Using r2SCAN in the unnamed plane-wave code, the effective electron mass, band gap and effective hole mass were calculated for 14 crystals that contain gallium, and these values make up the table below. All calculations were done on structures that had previously been relaxed with PBEsol. The mean atomic mass is included for comparison, and it is obtained from the chemical formula rather than from the calculations.

```
crystal         structure  electron mass (mₑ)  mean atomic mass (u)  band gap (eV)  hole mass (mₑ)
Ga4InAs5              R3m               0.039                    77          0.462             0.1
AlGa4SbAs4             Cm               0.062                    73          0.833             0.2
Al3Ga5InSb3As6       P31m               0.070                    76          0.509             0.1
AlGaIn2As3P            Cm               0.074                    73          0.990             0.2
GaIn6P7               R3m               0.110                    70          0.897             0.2
YGa2InN4             P3m1               0.152                    50          1.127             0.7
AlGa4N5               R3m               0.202                    38          2.515             0.5
GaInO3                 Cm               0.213                    47          1.825             1.8
YGaO3                C2/m               0.409                    41          3.573             2.5
Sc2GaIn2N5            R3m               0.413                    46          1.454             0.5
GaTlTeSe             Ama2               0.496                   120          0.681             0.4
GaTlTeSe             Amm2               0.515                   120          0.712             0.5
NbGaO4               Cmmm               0.662                    38          2.069             1.8
GaInC3N6              R3c               0.877                    28          2.478             1.9
```

The band gap and the mean atomic mass appear to be inversely linked, since a larger band gap generally comes with a lower mean atomic mass in this set. An example that breaks the trend is YGaO3, whose band gap of 3.573 eV is larger than the 2.478 eV of GaInC3N6, but whose mean atomic mass of 41 u is higher than the 28 u of GaInC3N6. The two ends of the range of band gap are YGaO3, with the largest band gap of 3.573 eV, and Ga4InAs5, with the smallest band gap of 0.462 eV.